This table covers 6 manganese-doped crystals. For each crystal it gives the maximum atomic spin moment and density of states near the Fermi level. The values come from calculations with r2SCAN, run in VASP 6.6.1. The crystal structures had been relaxed beforehand with a different method, PBE.

| crystal | crystal structure | defect | max. spin moment of an atom (μB) | DOS within 0.4 eV of the Fermi level (states/eV per atom) |
|---|---|---|---|---|
| NiRuSi4 | P4/mmm | Mn-doped, cell of 24 atoms | 1.9 | 0.3 |
| Ti3TaSi8 | C222 | Mn-doped, cell of 24 atoms | 2.5 | 0.3 |
| HfFe2 | cubic Laves | Mn-doped, cell of 24 atoms | 2.7 | 0.5 |
| Mo | bcc | Mn-doped, cell of 32 atoms | 3.4 | 0.6 |
| MoN | P6_3/mmc | Mn-doped, cell of 32 atoms | 3.7 | 0.4 |
| LiMg3Ag4 | Im-3m | Mn-doped, cell of 32 atoms | 4.3 | 0.3 |

Sorting these crystals by maximum atomic spin moment gives no clear pattern in the density of states near the Fermi level. Mn-doped LiMg3Ag4 has the largest maximum atomic spin moment in the table, at 4.3 μB. Mn-doped NiRuSi4 has the smallest, at 1.9 μB.